### Young's modulus, Fermi velocity and volume per atom of crystals of two elements

The table below lists the Young's modulus, Fermi velocity and volume per atom of 14 crystals of two elements, calculated with HSE06 in the unnamed plane-wave code.

| crystal | Young's modulus (GPa) | mean Fermi velocity (×10⁵ m/s) | volume per atom (Å³) |
|---|---|---|---|
| PdSn2 (fluorite) | 66 | 11.722 | 22.504 |
| ThBi (CsCl type) | 79 | 4.709 | 30.166 |
| CoGe2 (fluorite) | 80 | 8.119 | 14.438 |
| PtSb (NiAs type) | 84 | 8.958 | 20.605 |
| RhSn2 (fluorite) | 94 | 9.900 | 21.019 |
| LaS (rock salt) | 110 | 8.688 | 25.113 |
| YS (rock salt) | 116 | 9.703 | 20.831 |
| CeS (rock salt) | 137 | 2.235 | 21.811 |
| Al2Co (antifluorite) | 138 | 7.437 | 14.558 |
| TaAs (rock salt) | 164 | 7.263 | 17.739 |
| NbMo (CsCl type) | 175 | 9.505 | 16.438 |
| CoSi2 (fluorite) | 192 | 9.756 | 12.381 |
| WMo (CsCl type) | 405 | 6.601 | 15.614 |
| HfN (rock salt) | 430 | 12.655 | 11.553 |

The data indicate an inverse tendency: where the Young's modulus is higher, the volume per atom is mostly smaller. An exception is CeS: its Young's modulus (137 GPa) is higher than that of CoGe2 (80 GPa), yet its volume per atom (21.811 Å³) is larger than that of CoGe2 (14.438 Å³). The highest Young's modulus in the table is that of HfN, at 430 GPa, whereas PdSn2, at 66 GPa, has the lowest.